The table lists surface energy, net spin moment per atom, work function and density of states near the Fermi level for 9 films that contain vanadium, all calculated at the PBE level with VASP.

| crystal | crystal structure | film | surface energy (J/m²) | net moment per atom (μB) | work function (eV) | DOS within 0.2 eV of the Fermi level (states/eV per atom) |
|---|---|---|---|---|---|---|
| VMnP(100) | P4/nmm | 3.5 Å | 2.194 | 1.0 | 4.33 | 1.16 |
| VMnO4(100) | Cmmm | 12.7 Å | 0.550 | 0.7 | 6.36 | 0.34 |
| TiVGe4(110) | F222 | 8.6 Å | 1.463 | 0.2 | 4.00 | 0.61 |
| VMnN2(11-20) | R-3m | 5.8 Å | 1.331 | 0.6 | 4.25 | 0.66 |
| VCo2Sn(110) | Heusler | 6.4 Å | 1.589 | 0.3 | 4.45 | 1.25 |
| NbVO4(100) | I-4m2 | 7.8 Å | 0.611 | 0.3 | 4.55 | 0.44 |
| TiVO4(010) | Cmmm | 9.9 Å | 0.358 | 0.2 | 5.39 | 0.35 |
| VGeO4(010) | Cmmm | 12.9 Å | 0.299 | 0.2 | 5.47 | 0.35 |
| VWO4(010) | Cmmm | 10.3 Å | 0.756 | 0.4 | 4.96 | 0.51 |

The work function ranges from 4.00 eV for TiVGe4(110) to 6.36 eV for VMnO4(100). Crystals with a higher density of states near the Fermi level mostly have a smaller work function, though not in every case. Not every pair fits. VCo2Sn(110) has 1.25 states/eV per atom for the density of states near the Fermi level and TiVGe4(110) has 0.61 states/eV per atom, but the work function of VCo2Sn(110) (4.45 eV) is larger than that of TiVGe4(110) (4.00 eV). Mean work function: 5.35 eV for the 5 crystals that contain oxygen, 4.26 eV for all others.